Crystals of two elements: calculated density of states near the Fermi level and volume per atom

The table lists the density of states near the Fermi level and volume per atom of 11 crystals of two elements, as calculated at the rev-vdW-DF2 level with VASP. The column for the mean atomic mass is given by the formula and does not depend on the calculations.

| crystal | structure | DOS within 0.2 eV of the Fermi level (states/eV per atom) | mean atomic mass (u) | volume per atom (Å³) |
|---|---|---|---|---|
| PbI4 | P-43m | 1.0 | 143.0 | 43.054 |
| GeH4 | Pmma | 0.1 | 15.3 | 13.472 |
| Zr3Sn | Pm-3n | 1.4 | 98.1 | 22.000 |
| MoB | I4_1/amd | 0.3 | 53.4 | 10.325 |
| CuRu5 | P-6m2 | 0.9 | 94.8 | 13.354 |
| YZn2 | cubic Laves | 0.7 | 73.2 | 18.804 |
| PbP | P-3m1 | 0.6 | 119.1 | 24.257 |
| LiAl3 | Cu3Au type | 0.3 | 22.0 | 16.271 |
| Ti2Mo3 | C2/m | 1.1 | 76.7 | 15.692 |
| SnC | Imm2 | 0.3 | 65.4 | 17.865 |
| Al2Pd | antifluorite | 0.4 | 53.5 | 17.277 |

Where the volume per atom is larger, the mean atomic mass is mostly higher too. Al2Pd goes against this: its volume per atom is larger than that of CuRu5 (17.277 Å³ against 13.354 Å³), yet its mean atomic mass is lower (53.5 u against 94.8 u). For GeH4 relative to MoB, too, the tendency is not observed. With 13.472 Å³ against 10.325 Å³, the volume per atom of GeH4 is larger, whereas its mean atomic mass of 15.3 u is lower than the value of 53.4 u found for MoB.